**Data on refractive index, maximum zone-centre phonon frequency without LO shift and Poisson's ratio for crystals of space group I-4**

Using VASP with PBEsol, we calculated the refractive index, maximum zone-centre phonon frequency without LO shift and Poisson's ratio of 15 crystals of space group I-4, and the results are collected in the table.

```
crystal    long-wavelength refractive index  max. phonon at Γ, no LO shift (cm⁻¹)  Poisson's ratio
CdSO4                                  1.55                                1050.4            0.363
GeCO4                                  1.76                                 992.0            0.239
LiSnBO4                                1.86                                 919.6            0.287
Zr2SiGeO8                              2.18                                 841.2            0.319
YScV2O8                                2.37                                 824.0            0.346
LiAlGeO4                               1.69                                 815.1            0.261
Si4PbC5                                2.94                                 807.9            0.189
ScAl2GaN4                              2.39                                 677.6            0.312
InPS4                                  2.44                                 540.1            0.250
ZnAg2SiS4                              2.62                                 486.4            0.370
HfTiS4                                 2.52                                 411.7            0.239
GaAsS4                                 2.53                                 401.5            0.224
GeSnS4                                 2.45                                 383.7            0.248
ZnAl2Se4                               2.57                                 373.0            0.250
ZnGa2S4                                2.50                                 362.1            0.239
```

As a rule, though not always, the entries with a higher refractive index show a lower maximum zone-centre phonon frequency without LO shift. For Si4PbC5 (refractive index 2.94, maximum zone-centre phonon frequency without LO shift 807.9 cm⁻¹) and GeSnS4 (refractive index 2.45, maximum zone-centre phonon frequency without LO shift 383.7 cm⁻¹), the tendency fails: the higher refractive index belongs to Si4PbC5, yet its maximum zone-centre phonon frequency without LO shift is higher. ZnAg2SiS4 is another exception: its refractive index is higher than that of ZnGa2S4 (2.62 vs. 2.50), yet its maximum zone-centre phonon frequency without LO shift is higher (486.4 cm⁻¹ vs. 362.1 cm⁻¹). Among all entries, CdSO4 shows the highest maximum zone-centre phonon frequency without LO shift (1050.4 cm⁻¹) and ZnGa2S4 the lowest (362.1 cm⁻¹). Mean maximum zone-centre phonon frequency without LO shift: 907.1 cm⁻¹ for the 6 crystals that contain oxygen, 493.8 cm⁻¹ for the others. Not all of these crystals need be makeable, and calculations of this kind do not decide that. Some exist only on paper.